## Computed density of states near the Fermi level, change in volume per atom and distance to the site's neighbours of point defects in crystals that contain oxygen

For each of 11 point defects in crystals that contain oxygen, the density of states near the Fermi level, change in volume per atom and distance to the site's neighbours were calculated with PBEsol in the unnamed code and entered in the table below.

<table>
<tr><th>crystal</th><th>crystal structure</th><th>defect</th><th>DOS within 0.4 eV of the Fermi level (states/eV per atom)</th><th>change in volume (%)</th><th>mean distance to neighbours (Å)</th></tr>
<tr><td>TiWO5</td><td>Pmn2_1</td><td>10% F</td><td>0.2</td><td>−0.02</td><td>2.008</td></tr>
<tr><td>RuO2</td><td>Pa-3</td><td>Bi-doped, cell of 24 atoms</td><td>0.6</td><td>6.17</td><td>2.238</td></tr>
<tr><td>Bi2TeO2</td><td>I4/mmm</td><td>25% Sb</td><td>0.1</td><td>−1.52</td><td>2.158</td></tr>
<tr><td>Ag5Pb2O6</td><td>P-31m</td><td>Bi-doped, cell of 26 atoms</td><td>0.1</td><td>0.92</td><td>2.317</td></tr>
<tr><td>Hf2CO</td><td>R-3m</td><td>14.3% S</td><td>0.3</td><td>2.73</td><td>2.417</td></tr>
<tr><td>Al2CuO4</td><td>spinel</td><td>N-doped, cell of 28 atoms</td><td>0.5</td><td>0.37</td><td>1.927</td></tr>
<tr><td>Mg2VO4</td><td>spinel</td><td>6.25% Cl</td><td>0.4</td><td>4.35</td><td>2.268</td></tr>
<tr><td>NbO</td><td>Pm-3m</td><td>N-doped, cell of 24 atoms</td><td>0.4</td><td>0.12</td><td>2.057</td></tr>
<tr><td>NaTiO2</td><td>R3m</td><td>Co-doped, cell of 28 atoms</td><td>0.4</td><td>0.63</td><td>2.163</td></tr>
<tr><td>CdNi2O4</td><td>I4_1/a</td><td>Li-doped, cell of 28 atoms</td><td>0.4</td><td>−3.18</td><td>2.029</td></tr>
<tr><td>Ca2Co2O5</td><td>Pbam</td><td>Pb-doped, cell of 36 atoms</td><td>0.6</td><td>4.57</td><td>2.185</td></tr>
</table>

Sorting the table by change in volume per atom shows the distance to the site's neighbours increasing for the most part. The tendency fails for Bi-doped RuO2 relative to Hf2CO with 14.3% S: the change in volume per atom is larger for Bi-doped RuO2 (6.17 %, as against 2.73 %), whereas the distance to the site's neighbours is smaller (2.238 Å, as against 2.417 Å). A further exception is N-doped Al2CuO4: its change in volume per atom of 0.37 % is larger than the −1.52 % of Bi2TeO2 with 25% Sb, yet its distance to the site's neighbours of 1.927 Å is smaller than the 2.158 Å of Bi2TeO2 with 25% Sb.